### Calculated density of states near the Fermi level, surface energy and work function of films that contain iridium

For 16 films that contain iridium, the density of states near the Fermi level, surface energy and work function were calculated with PBEsol in Quantum ESPRESSO 7.5. The values are given below.

\begin{tabular}{lrrrrr}
\hline
crystal & crystal structure & film & DOS within 0.2 eV of the Fermi level (states/eV per atom) & surface energy (J/m²) & work function (eV) \\
\hline
LaIrSi3(100) & I4mm & 4.3 Å & 0.640 & 1.5 & 4.2 \\
Ti2AlCo2Ir(010) & Amm2 & 7.5 Å & 0.816 & 2.3 & 4.4 \\
ScIr3(111) & Cu3Au type & 11.2 Å & 1.035 & 2.3 & 4.6 \\
IrGe(010) & Pnma & 3.6 Å & 0.649 & 1.4 & 4.7 \\
CdCoIrSi(110) & P4mm & 4.0 Å & 1.190 & 1.9 & 4.7 \\
Mn2AuIr(110) & P4/mmm & 4.0 Å & 0.875 & 2.0 & 4.8 \\
Al2CuIr(110) & P4/mmm & 6.3 Å & 0.416 & 1.6 & 4.8 \\
IrRu(11-20) & R-3m & 9.4 Å & 1.203 & 3.4 & 4.9 \\
Al2FeIr(110) & Heusler & 8.3 Å & 0.905 & 2.4 & 4.9 \\
RhIr3(010) & C2/m & 8.1 Å & 1.292 & 3.3 & 5.0 \\
IrO2(001) & I4\_1/amd & 12.1 Å & 0.742 & 1.5 & 5.0 \\
Co2PtIr(100) & I-4m2 & 5.5 Å & 1.724 & 2.8 & 5.2 \\
PtIr4(110) & I4/m & 4.3 Å & 1.725 & 3.5 & 5.3 \\
VIr3(111) & Cu3Au type & 6.6 Å & 1.016 & 2.9 & 5.4 \\
IrWO4(100) & Cmmm & 6.5 Å & 0.512 & 1.6 & 5.7 \\
TiIrO4(100) & Cmmm & 12.8 Å & 0.470 & 1.4 & 5.9 \\
\hline
\end{tabular}

The 3 crystals that contain oxygen have a mean surface energy of 1.5 J/m², the others one of 2.4 J/m². The surface energy and the density of states near the Fermi level tend to increase together. Against the tendency, the density of states near the Fermi level of Al2CuIr(110) is lower than that of IrGe(010) (0.416 states/eV per atom against 0.649 states/eV per atom), although Al2CuIr(110) has the higher surface energy (1.6 J/m² against 1.4 J/m²).